# Silicon-doped crystals: calculated change in volume per atom and substitution energy

The table lists the change in volume per atom and substitution energy of 13 silicon-doped crystals, calculated with PBEsol in the unnamed plane-wave code.

```json
[
  {"crystal": "TaC", "crystal structure": "rock salt", "defect": "Si-doped, cell of 54 atoms", "change in volume (%)": 1.8, "substitution energy (eV)": 3.7},
  {"crystal": "Ge2SnN4", "crystal structure": "Imma", "defect": "Si-doped, cell of 28 atoms", "change in volume (%)": 7.3, "substitution energy (eV)": 1.9},
  {"crystal": "Al3InN4", "crystal structure": "P3m1", "defect": "Si-doped, cell of 32 atoms", "change in volume (%)": -0.5, "substitution energy (eV)": 1.4},
  {"crystal": "GaInAs2", "crystal structure": "R3m", "defect": "Si-doped, cell of 28 atoms", "change in volume (%)": 0.4, "substitution energy (eV)": 1.2},
  {"crystal": "Al4Ga2Sb5As", "crystal structure": "P3m1", "defect": "Si-doped, cell of 48 atoms", "change in volume (%)": 0.1, "substitution energy (eV)": 1.2},
  {"crystal": "Ga2SbAs", "crystal structure": "R3m", "defect": "Si-doped, cell of 28 atoms", "change in volume (%)": -0.7, "substitution energy (eV)": 0.9},
  {"crystal": "GaInSe3", "crystal structure": "R32", "defect": "Si-doped, cell of 30 atoms", "change in volume (%)": 0.0, "substitution energy (eV)": 0.9},
  {"crystal": "Sb3AsTe2Se3S", "crystal structure": "Cm", "defect": "Si-doped, cell of 30 atoms", "change in volume (%)": -2.2, "substitution energy (eV)": 0.8},
  {"crystal": "ThGa2", "crystal structure": "P6/mmm", "defect": "Si-doped, −0.75% biaxial strain in the (0001) plane, cell of 24 atoms", "change in volume (%)": -0.4, "substitution energy (eV)": 0.1},
  {"crystal": "AlFeCo2", "crystal structure": "Heusler", "defect": "Si-doped, cell of 32 atoms", "change in volume (%)": -0.5, "substitution energy (eV)": -0.4},
  {"crystal": "Sc3Ga2InN6", "crystal structure": "Cm", "defect": "Si-doped, cell of 48 atoms", "change in volume (%)": -1.6, "substitution energy (eV)": -1.1},
  {"crystal": "GaInO3", "crystal structure": "Cm", "defect": "Si-doped, cell of 30 atoms", "change in volume (%)": -1.9, "substitution energy (eV)": -2.2},
  {"crystal": "Mg2TiGeO6", "crystal structure": "R3", "defect": "Si-doped, cell of 40 atoms", "change in volume (%)": -1.2, "substitution energy (eV)": -2.9}
]
```

A larger change in volume per atom generally goes with a higher substitution energy in this set. Comparing Si-doped Mg2TiGeO6 with Si-doped Sb3AsTe2Se3S gives a counterexample. The change in volume per atom of Si-doped Mg2TiGeO6 (-1.2 %) exceeds that of Si-doped Sb3AsTe2Se3S (-2.2 %), while the substitution energy of Si-doped Mg2TiGeO6 (-2.9 eV) is lower than that of Si-doped Sb3AsTe2Se3S (0.8 eV).

For the 3 crystals that contain nitrogen, the change in volume per atom averages 1.7 %. The other crystals average -0.5 %. With 7.3 %, Si-doped Ge2SnN4 shows the largest change in volume per atom of the crystals listed, whereas Si-doped Sb3AsTe2Se3S shows the smallest change in volume per atom, -2.2 %. The defects are neutral, and their energies refer to atoms exchanged with the pure elements.